# Calculated density and volume per atom of crystals of space group R3m that contain sulfur

The density and volume per atom below were calculated for 9 crystals of space group R3m that contain sulfur with PET-OMat-S, using UPET. Mean atomic mass comes from the formula, not from the calculations.

<table>
<tr><th>crystal</th><th>mean atomic mass (u)</th><th>density (g/cm³)</th><th>volume per atom (Å³)</th></tr>
<tr><td>Be4CdTeS4</td><td>40.4</td><td>3.7</td><td>18.0</td></tr>
<tr><td>Zr4SeS7</td><td>55.7</td><td>3.8</td><td>24.3</td></tr>
<tr><td>ZnCd3SeS3</td><td>72.2</td><td>4.7</td><td>25.4</td></tr>
<tr><td>Zn5Te2S3</td><td>67.8</td><td>4.7</td><td>23.8</td></tr>
<tr><td>Zn4Se3S</td><td>66.3</td><td>4.8</td><td>22.7</td></tr>
<tr><td>SnSeS</td><td>76.6</td><td>4.9</td><td>26.1</td></tr>
<tr><td>ScNbCS</td><td>45.5</td><td>5.2</td><td>14.4</td></tr>
<tr><td>GeSnTeS</td><td>87.8</td><td>5.4</td><td>27.2</td></tr>
<tr><td>Cu5TeSe2S2</td><td>66.7</td><td>5.5</td><td>20.2</td></tr>
</table>

- The largest volume per atom belongs to GeSnTeS (27.2 Å³), the smallest to ScNbCS (14.4 Å³).
- As volume per atom rises, mean atomic mass mostly rises too.
- Compare Zr4SeS7 with Cu5TeSe2S2. With 24.3 Å³, Zr4SeS7 has the larger volume per atom (against 20.2 Å³), yet its mean atomic mass of 55.7 u is lower than the 66.7 u of Cu5TeSe2S2.